I calculated the mean nearest-neighbour distance, band gap and formation energy of 9 crystals that contain indium with TM, using VASP, and collected the results in the following table.

| crystal | structure | mean nearest-neighbour distance (Å) | band gap (eV) | formation energy (eV/atom) |
|---|---|---|---|---|
| NbInO4 | P2/c | 1.956 | 3.4 | −2.3667 |
| TiIn | Pmma | 2.896 | 0.0 | −0.1933 |
| LiInS2 | R-3m | 2.629 | 1.9 | −1.0275 |
| InSb | R-3m | 3.005 | 0.0 | 0.0079 |
| TaInO4 | P2/c | 1.968 | 3.8 | −2.4540 |
| ScIn2N3 | Immm | 2.284 | 0.9 | −0.5770 |
| InNiSb | half-Heusler | 2.669 | 0.0 | −0.2046 |
| LiInO2 | R-3m | 2.210 | 2.4 | −1.8561 |
| InN | zinc blende | 2.168 | 0.0 | 0.0239 |

The mean band gap was 3.2 eV for the 3 crystals that contain oxygen and 0.5 eV for the remaining ones. When the crystals were compared, those with a larger band gap mostly had a lower formation energy.